Using VASP 6.6.1 with PBEsol, we calculated the minimum direct gap, shear modulus and bulk modulus of 11 crystals of space group Cm. The table summarizes the values.

```json
[
  {"crystal": "Sc2SiGeO7", "minimum direct gap (eV)": 4.609, "shear modulus (GPa)": 59.16, "bulk modulus (GPa)": 148.99},
  {"crystal": "Ga5As3P2", "minimum direct gap (eV)": 0.928, "shear modulus (GPa)": 46.90, "bulk modulus (GPa)": 75.30},
  {"crystal": "Al4GaAsP4", "minimum direct gap (eV)": 1.721, "shear modulus (GPa)": 45.51, "bulk modulus (GPa)": 83.37},
  {"crystal": "Al4Sb3As", "minimum direct gap (eV)": 0.759, "shear modulus (GPa)": 30.75, "bulk modulus (GPa)": 57.34},
  {"crystal": "ZrWMoO8", "minimum direct gap (eV)": 2.799, "shear modulus (GPa)": 20.33, "bulk modulus (GPa)": 20.99},
  {"crystal": "Mg2SeS", "minimum direct gap (eV)": 2.753, "shear modulus (GPa)": 16.07, "bulk modulus (GPa)": 52.88},
  {"crystal": "Cd3TeSeS", "minimum direct gap (eV)": 0.425, "shear modulus (GPa)": 15.40, "bulk modulus (GPa)": 50.90},
  {"crystal": "Cd6Te5Se", "minimum direct gap (eV)": 0.526, "shear modulus (GPa)": 14.23, "bulk modulus (GPa)": 43.07},
  {"crystal": "Mg3ZnCd2Te6", "minimum direct gap (eV)": 1.302, "shear modulus (GPa)": 13.90, "bulk modulus (GPa)": 40.16},
  {"crystal": "Mg6Te5Se", "minimum direct gap (eV)": 2.172, "shear modulus (GPa)": 12.19, "bulk modulus (GPa)": 38.10},
  {"crystal": "Ag2HgSiTe3S", "minimum direct gap (eV)": 0.313, "shear modulus (GPa)": 11.67, "bulk modulus (GPa)": 33.66}
]
```

The shear modulus ranges from 11.67 GPa for Ag2HgSiTe3S to 59.16 GPa for Sc2SiGeO7. In most cases, a higher bulk modulus goes together with a higher shear modulus. Compare Cd6Te5Se and ZrWMoO8: the bulk modulus is higher for Cd6Te5Se (43.07 GPa as opposed to 20.99 GPa), yet the shear modulus of Cd6Te5Se is lower, at 14.23 GPa against 20.33 GPa. Taking the 5 crystals that contain tellurium as one group, their mean shear modulus is 13.48 GPa. The remaining crystals have a mean of 36.45 GPa. It should be kept in mind that some of these crystals exist only on paper. Calculations like these cannot show whether they can be made.